The effective electron mass and band gap shown below were not measured but calculated, with rSCAN in VASP, for 6 crystals of three elements. Before these calculations, the crystal structures had already been relaxed with a different method, HSE06. The mean atomic mass in the table is not a result of the calculations. It follows directly from the chemical formula.

| crystal | structure | electron mass (mₑ) | band gap (eV) | mean atomic mass (u) |
|---|---|---|---|---|
| ZnSnP2 | I-42d | 0.096 | 1.252 | 61.5 |
| Ge4Te3Se | Cm | 0.143 | 0.433 | 94.0 |
| InPF6 | R-3 | 0.752 | 5.232 | 32.5 |
| InSbF6 | R-3 | 0.820 | 3.751 | 43.8 |
| VTlF8 | Amm2 | 0.588 | 2.110 | 40.7 |
| InAsF6 | R-3 | 0.767 | 4.224 | 38.0 |

As a rule of thumb for this table, a higher mean atomic mass mostly comes with a smaller band gap, even if not every pair of crystals follows it. Not every pair follows the trend, however. InSbF6 has a higher mean atomic mass than VTlF8, with 43.8 u compared with 40.7 u, but its band gap of 3.751 eV is larger than the 2.110 eV of VTlF8. Going down a group of the periodic table, the band gap drops steadily in the series InPF6 5.232 eV, InAsF6 4.224 eV, InSbF6 3.751 eV. Among the crystals listed, 3 contain indium. Their band gap averages 4.402 eV, compared with 1.265 eV for the others. If we sort the table by band gap, InPF6 comes out on top with 5.232 eV, and Ge4Te3Se sits at the bottom with 0.433 eV.